Below are density of states near the Fermi level and lattice parameter c of 6 crystals of space group P6_3mc, all computed with PBEsol in ABINIT 10.8.3.

| crystal | DOS within 0.2 eV of the Fermi level (states/eV per atom) | c (Å) |
|---|---|---|
| ZrTaAlC | 0.32 | 14.2189 |
| MoSiC2 | 0.35 | 11.1182 |
| NbAlWC | 0.40 | 13.6548 |
| TaAlMoC | 0.41 | 13.5658 |
| TiAlWC | 0.42 | 13.5567 |
| NbSiC2 | 0.44 | 11.0747 |

The highest density of states near the Fermi level belongs to NbSiC2 (0.44 states/eV per atom), the lowest to ZrTaAlC (0.32 states/eV per atom). The density of states near the Fermi level is mostly lower where the lattice parameter c is larger. Against this tendency, the lattice parameter c of TaAlMoC exceeds that of MoSiC2 (13.5658 Å against 11.1182 Å), while its density of states near the Fermi level is higher: 0.41 states/eV per atom against 0.35 states/eV per atom. Lattice parameter c barely separates MoSiC2 from NbSiC2 (11.1182 Å, 11.0747 Å). Density of states near the Fermi level does: 0.35 states/eV per atom against 0.44 states/eV per atom.